Each of the 15 crystals of three elements in the table was calculated with SevenNet-l3i5+D3(BJ) using SevenNet 0.13.0, and the columns give their maximum zone-centre phonon frequency without LO shift, Young's modulus, mean nearest-neighbour distance and minimum optical phonon frequency.

```
crystal,structure,"max. phonon at Γ, no LO shift (cm⁻¹)",Young's modulus (GPa),mean nearest-neighbour distance (Å),min. optical phonon at Γ (cm⁻¹)
CaMg4O5,Immm,618.7,241,2.1120,138
TaSbO5,P2/m,941.5,171,1.9390,-74
MgSn5O6,Pmm2,556.4,54,2.1483,49
Al2AsP,R3m,421.0,94,2.3798,86
MgZn5O6,R3,532.8,104,1.9824,95
ZnSiN2,R3m,1045.5,224,1.7800,166
GaIn4P5,I-4,333.4,89,2.4600,79
SrZn3O4,R-3m,509.1,116,2.2236,76
Sc4InN5,C2/m,622.9,309,2.2315,136
Ga2CS,R3m,603.1,123,2.0551,102
Rb3W2Cl9,P6_3/mmc,316.4,17,2.6383,-28
Li3AgCl4,R-3m,404.3,35,2.5598,51
ZrSi4C5,R3m,873.5,119,1.9083,60
Li8GeO6,R-3,653.9,166,1.9097,215
Zr3Hf2O10,R-3m,623.7,258,2.1933,65
```

Crystals with a higher Young's modulus tend to have a higher maximum zone-centre phonon frequency without LO shift as well, although the trend is not without exceptions. The trend does not hold for CaMg4O5 and ZrSi4C5. With 241 GPa, CaMg4O5 has the higher Young's modulus (against 119 GPa for ZrSi4C5), but its maximum zone-centre phonon frequency without LO shift is lower: 618.7 cm⁻¹ against 873.5 cm⁻¹.

Another case of this kind is Sc4InN5 compared with TaSbO5. Although the Young's modulus of Sc4InN5 (309 GPa) is higher than that of TaSbO5 (171 GPa), the maximum zone-centre phonon frequency without LO shift of Sc4InN5 (622.9 cm⁻¹) is lower than that of TaSbO5 (941.5 cm⁻¹). Of the crystals listed, Sc4InN5 has the highest Young's modulus, 309 GPa, and Rb3W2Cl9 the lowest, 17 GPa.

A negative entry in this table should not be read as a frequency below zero. By convention it marks an imaginary frequency, and an imaginary frequency tells us that the structure is not stable in this form.